**Crystals of space group P4/mmm: maximum atomic spin moment and minimum optical phonon frequency**

This section collects maximum atomic spin moment and minimum optical phonon frequency for 8 crystals of space group P4/mmm. The values are results of PBEsol calculations carried out with VASP.

```
crystal   max. spin moment of an atom (μB)  min. optical phonon at Γ (cm⁻¹)
CoSi2                                0.103                           212.86
ZnCo2Sn                              0.204                           146.82
NiCu2Ru                              0.672                           162.15
TaAlCo2                              0.682                           143.46
Fe6CoPt                              2.690                           130.81
FeCo2Pt3                             2.830                            68.95
FeNiPt2                              3.112                           103.00
Mn2NiPt                              3.453                           137.81
```

Among these crystals, Mn2NiPt has the largest maximum atomic spin moment (3.453 μB), while CoSi2 has the smallest (0.103 μB). When the crystals are compared pairwise, the one with the higher minimum optical phonon frequency mostly has the smaller maximum atomic spin moment.

An exception is found in Mn2NiPt and FeCo2Pt3. The minimum optical phonon frequency is 137.81 cm⁻¹ for Mn2NiPt and 68.95 cm⁻¹ for FeCo2Pt3, so Mn2NiPt has the higher minimum optical phonon frequency, while its maximum atomic spin moment, 3.453 μB, is larger than that of FeCo2Pt3, 2.830 μB. Averaged over the 4 crystals that contain platinum, the maximum atomic spin moment is 3.021 μB. For the remaining crystals the average is 0.415 μB.